## Computed density and lattice parameter a for crystals of space group Pn-3m that contain silicon

Listed below are 7 crystals of space group Pn-3m that contain silicon together with their density and lattice parameter a. These quantities were computed at the PBE level, and VASP 6.6.1 was used for all calculations.

| crystal | density (g/cm³) | a (Å) |
|---|---|---|
| SiO2 | 3.6 | 3.81 |
| Si2Se | 2.5 | 5.66 |
| HfSi2B2 | 4.9 | 5.58 |
| Si2N | 3.1 | 4.20 |
| TaSi2 | 4.4 | 5.65 |
| Ti2Si3 | 3.0 | 5.87 |
| SiB2 | 1.8 | 4.49 |

Of all entries, Ti2Si3 shows the largest lattice parameter a (5.87 Å) and SiO2 the smallest (3.81 Å). No consistent trend linking the density to the lattice parameter a can be identified from the values listed. A similar lattice parameter a does not imply a similar density, as shown by Si2Se (5.66 Å, 2.5 g/cm³) and TaSi2 (5.65 Å, 4.4 g/cm³).